Table of densities: crystals that contain titanium

For 13 crystals that contain titanium I calculated the densities with PET-OMAD-S, using UPET. The results are in the table. The mean atomic mass needs no calculation beyond the formula itself.

```
crystal              mean atomic mass (u)  density (g/cm³)
TiNbCN (I-4m2)                      41.70              6.7
TiSO5 (Pnma)                        22.85              2.8
La3Ti2N3O4 (I-4m2)                  51.54              6.5
HfTiGe2O6 (Fm-3m)                   46.76              6.3
TiAl2Co2 (I4mm)                     43.94              5.9
Hf3TiAl2C2 (P-3m1)                  82.67              8.8
TiW2Si3 (Cm)                        83.30              9.7
ZrTi2FeNi2 (P2_1/m)                 60.03              7.1
Ca2TiSiO6 (Fm-3m)                   25.21              4.1
Ti10CuSn6 (P-31m)                   73.79              6.8
Hf2TiNbSi4 (Pmmm)                   76.26              7.9
Ti2PN (R-3m)                        35.18              4.9
Ti6Al5Ga (C2/m)                     40.99              4.4
```

- Sorting by mean atomic mass roughly sorts by density too, since higher mean atomic masses tend to come with higher densities.
- HfTiGe2O6 and TiNbCN go against this. HfTiGe2O6 has the higher mean atomic mass of the two, 46.76 u compared with 41.70 u, but its density, 6.3 g/cm³, is lower than the 6.7 g/cm³ of TiNbCN.
- Density is mean atomic mass divided by volume per atom. For HfTiGe2O6 the mean atomic mass is higher than for TiNbCN, but the volume per atom is larger still, 12.3 Å³ against 10.3 Å³. This outweighs the mass, so HfTiGe2O6 comes out less dense.
- I get the highest density for TiW2Si3, at 9.7 g/cm³, and the lowest density for TiSO5, at 2.8 g/cm³.

These calculations do not tell me whether all of these crystals can be made. Some of them exist only on paper.